For 10 crystals that contain oxygen, the table reports the minimum direct gaps. These are calculated values: GPAW 26.7.0 was used with PW91 throughout. The calculations use structures that had first been relaxed with PBE. The mean atomic mass depends only on the formula and is listed for reference, not as a calculated result.

| crystal | minimum direct gap (eV) | mean atomic mass (u) |
|---|---|---|
| LaLuO3 (P3m1) | 3.72 | 72 |
| Au2BiAsO8 (C2) | 1.11 | 67 |
| MgHf2O5 (Cmcm) | 4.92 | 58 |
| Li2Pd4BiAsO8 (P4mm) | 0.79 | 53 |
| InCuO2 (R-3m) | 0.61 | 53 |
| InCuO2 (Pna2_1) | 0.52 | 53 |
| ZrTiO4 (Cmmm) | 2.21 | 34 |
| ZrTi2O6 (C222) | 3.75 | 31 |
| NaCoO2 (R-3m) | 1.03 | 28 |
| Mg4Al6SO12 (I-43m) | 4.09 | 21 |

MgHf2O5 has the largest minimum direct gap in this set, 4.92 eV, while InCuO2 (Pna2_1) has the smallest, 0.52 eV. In this table, the minimum direct gap and the mean atomic mass show no clear relation to each other. The minimum direct gap hardly separates LaLuO3 (3.72 eV) from ZrTi2O6 (3.75 eV), whereas the mean atomic mass does: 72 u for LaLuO3 and 31 u for ZrTi2O6.